## Computed outward shift of the neighbours and maximum shift of a host atom for a set of point defects in crystals that contain carbon

Using LAMMPS 22 Jul 2025 with Tersoff, we calculated the outward shift of the neighbours and maximum shift of a host atom of 13 point defects in crystals that contain carbon. The table summarizes the values.

\begin{tabular}{lrrrr}
\hline
crystal & crystal structure & defect & mean outward shift of neighbours (Å) & max. shift of a host atom (Å) \\
\hline
Si3C2 & R-3m & C-on-Si antisite (next to 1 C), cell of 40 atoms & -0.442 & 0.4 \\
Si4C & C2/m & Si vacancy (site 2 of 4), cell of 29 atoms & -0.366 & 0.7 \\
Si3C & P-4m2 & C-on-Si antisite (next to 2 C), +1.2\% biaxial strain in the (001) plane, cell of 32 atoms & -0.364 & 0.4 \\
Si5C3 & Cm & C vacancy (site 3 of 3), cell of 31 atoms & -0.186 & 1.3 \\
Si11C & Cm & Si vacancy (site 2 of 11), cell of 35 atoms & -0.055 & 0.2 \\
Si7C & Cm & Si vacancy (site 6 of 7), −0.75\% biaxial strain in the (001) plane, cell of 31 atoms & 0.084 & 0.5 \\
Si3C5 & P-43m & C vacancy (next to 1 C), cell of 31 atoms & 0.286 & 0.3 \\
Si2C & Imm2 & Si vacancy (next to 2 C), cell of 29 atoms & 0.297 & 0.4 \\
SiC2 & P3m1 & Si-on-C antisite (site 3 of 4), −1.2\% biaxial strain in the (0001) plane, cell of 24 atoms & 0.323 & 0.3 \\
SiC & R3m & Si vacancy (site 2 of 5), cell of 69 atoms & 0.372 & 0.4 \\
Si15C & Amm2 & Si vacancy (site 5 of 11), cell of 31 atoms & 0.382 & 0.5 \\
Si5C & P-6m2 & Si vacancy (site 1 of 5), cell of 35 atoms & 0.400 & 0.6 \\
Si9C & I-4m2 & C vacancy, cell of 49 atoms & 0.420 & 0.4 \\
\hline
\end{tabular}

The maximum shift of a host atom does not follow the outward shift of the neighbours in any clear way across this set. The largest outward shift of the neighbours in the table belongs to the C vacancy in Si9C (0.420 Å), and the smallest belongs to the C-on-Si antisite in Si3C2 (-0.442 Å).